Computed change in volume per atom and distance to the site's neighbours across arsenic-doped crystals

The table below lists the change in volume per atom and distance to the site's neighbours of 10 arsenic-doped crystals, all calculated with SevenNet-l3i5 in SevenNet.

| crystal | crystal structure | defect | change in volume (%) | mean distance to neighbours (Å) |
|---|---|---|---|---|
| GaSb | zinc blende | As-doped, cell of 32 atoms | -1.326 | 2.53 |
| MgZnSe2 | P3m1 | As-doped, cell of 36 atoms | 0.109 | 2.45 |
| In | bcc | As-doped, cell of 32 atoms | -0.589 | 3.07 |
| ZnP2 | Pna2_1 | As-doped, cell of 24 atoms | 1.170 | 2.39 |
| InAuTe2 | R3m | As-doped, cell of 28 atoms | -2.005 | 2.57 |
| SiO2 | C2 | As-doped, cell of 24 atoms | 0.509 | 2.31 |
| AuSb2 | Pa-3 | As-doped, cell of 24 atoms | -1.284 | 2.69 |
| PbTe | rock salt | As-doped, cell of 32 atoms | -1.334 | 3.14 |
| ZnWO4 | P2/c | As-doped, cell of 24 atoms | 26.779 | 2.01 |
| ZnAl2O4 | spinel | As-doped, cell of 56 atoms | 1.748 | 2.13 |

Looking at the distance to the site's neighbours, the extremes are As-doped PbTe at 3.14 Å and As-doped ZnWO4 at 2.01 Å. On the whole, a larger distance to the site's neighbours goes along with a smaller change in volume per atom in this set. The trend breaks for As-doped In relative to As-doped GaSb, where a larger distance to the site's neighbours (3.07 Å rather than 2.53 Å) comes with a change in volume per atom that is larger, namely -0.589 % rather than -1.326 %.